Below are calculated values of distance to the site's neighbours and change in volume per atom for 10 point defects in crystals that contain oxygen. The calculations used PBEsol in the unnamed plane-wave code.

```
crystal,crystal structure,defect,mean distance to neighbours (Å),change in volume (%)
Ni3TeO6,R3,"S-doped, cell of 40 atoms",1.7375,-2.5
Sr2RuO4,I4/mmm,"Fe-doped, cell of 35 atoms",1.9884,-0.1
TiO2,I4_1/amd,10% Pd,1.9750,0.5
ZnAl2O4,spinel,"Ga-doped, cell of 56 atoms",1.9831,0.6
Ag2SO3,P2_1/c,"Sb-doped, cell of 48 atoms",1.9480,1.2
CdSnO3,R-3,"Bi-doped, cell of 40 atoms",2.2130,1.5
BaO,NiAs type,2.78% Br,3.0216,1.9
Bi2TeO2,I4/mmm,5.56% P,2.5888,3.1
NiO,R-3m,"As-doped, cell of 28 atoms",2.2374,4.5
Al2O3,R-3c,4.17% Br,2.2948,7.1
```

Sorting by distance to the site's neighbours roughly sorts by change in volume per atom in the same direction. The match is not exact. Compare Fe-doped Sr2RuO4 with Sb-doped Ag2SO3. The distance to the site's neighbours of Fe-doped Sr2RuO4 is larger, at 1.9884 Å versus 1.9480 Å. Its change in volume per atom, at -0.1 % versus 1.2 %, is smaller all the same.